# Densities of states near the Fermi level in crystals that contain lead

Calculated with WC in FLEUR: densities of states near the Fermi level of 14 crystals that contain lead. Geometries were taken from PBEsol relaxations done before these calculations. The formula alone gives the mean atomic mass. It is not an output of the calculations.

```
crystal       structure  DOS within 0.2 eV of the Fermi level (states/eV per atom)  mean atomic mass (u)
Ge3Pb            P6_3mc                                                       0.20                   106
CoPb             P6/mmm                                                       0.77                   133
Mn4HgPb           P-6m2                                                       0.90                   105
SiGe2Pb            P3m1                                                       0.14                    95
LiLaPbP2           Pmmm                                                       0.29                    83
CdPbS2           P4/mmm                                                       0.14                    96
Ga4Pb            P4/nbm                                                       0.45                    97
YAuPb      half-Heusler                                                       0.08                   164
SrRu2PbO6          Amm2                                                       0.58                    59
Ca2GaPb            Amm2                                                       0.33                    89
RhPb          CsCl type                                                       1.18                   155
Ge2SnPb           P-4m2                                                       0.12                   118
Mg2Pb      antifluorite                                                       0.09                    85
Si4PbC5            P3m1                                                       0.04                    38
```

Sorting by density of states near the Fermi level does not bring out any clear order in mean atomic mass. The density of states near the Fermi level ranges from 0.04 states/eV per atom for Si4PbC5 to 1.18 states/eV per atom for RhPb.